**Computed volume per atom and density of crystals that contain silicon**

Using UPET at the PET-OMat-S level, we obtain the volume per atom and density of 10 crystals that contain silicon, listed in the table.

```
crystal	volume per atom (Å³)	density (g/cm³)
Ta4SiC3 (Pm-3m)	12.7	12.9
WMoSi2Ge2 (Cmm2)	14.5	9.2
Hf3Si3N8 (R3)	11.8	7.3
SiGe3SnPbN8 (Pm)	13.7	5.9
Si5SnPbC5 (Cm)	13.6	5.3
Ti2NbSiC2 (P-6m2)	12.5	5.3
ZrSi2 (Cmcm)	16.8	4.8
ZrSi3Ge2C2 (R3m)	15.2	4.7
Si5Ge3 (P3m1)	21.5	3.5
Si11Ge (C2)	20.6	2.6
```

Among the crystals, Si5Ge3 reaches the largest volume per atom with 21.5 Å³, while Hf3Si3N8 shows the smallest volume per atom with 11.8 Å³. Sorting by volume per atom, we find that the density mostly falls as the volume per atom rises. A case that does not fit is the comparison of WMoSi2Ge2 (volume per atom 14.5 Å³, density 9.2 g/cm³) with Ti2NbSiC2 (volume per atom 12.5 Å³, density 5.3 g/cm³), where the larger volume per atom is accompanied by a higher density. The higher density of WMoSi2Ge2 compared with Ti2NbSiC2 comes from heavier atoms. Its mean atomic mass is 80 u, that of Ti2NbSiC2 is 40 u, and this difference more than offsets the larger volume per atom of WMoSi2Ge2, given that density is mass over volume per atom. Close values of the volume per atom (12.7 Å³ for Ta4SiC3, 12.5 Å³ for Ti2NbSiC2) do not bring close values of the density, which are 12.9 g/cm³ and 5.3 g/cm³.